## Calculated Young's modulus, volume per atom and Poisson's ratio for a set of crystals that contain yttrium

The table lists the Young's modulus, volume per atom and Poisson's ratio of 9 crystals that contain yttrium, calculated at the PBE level with CP2K.

```
crystal               Young's modulus (GPa)  volume per atom (Å³)  Poisson's ratio
YAgS2 (R-3m)                           35.0                  21.6            0.409
YN (NiAs type)                        214.4                  15.1            0.256
Y4As2Se3 (P-6m2)                       57.1                  28.0            0.331
YInCu2 (Heusler)                       95.9                  18.6            0.310
YPdBi (half-Heusler)                   98.2                  25.7            0.292
CaY2Se4 (spinel)                       31.8                  31.1            0.390
LuYF6 (P2/m)                          101.6                  14.7            0.300
YB6 (Pm-3m)                           202.9                   9.8            0.300
YAlIn2 (P4/mmm)                        78.9                  23.3            0.275
```

The volume per atom ranges from 9.8 Å³ for YB6 to 31.1 Å³ for CaY2Se4. The data indicate an inverse tendency: where the Young's modulus is higher, the volume per atom is mostly smaller. A counterexample is given by YPdBi and YAgS2. With a Young's modulus of 98.2 GPa, YPdBi exceeds YAgS2 (35.0 GPa) in this respect, but its volume per atom, 25.7 Å³, is larger than the 21.6 Å³ found for YAgS2.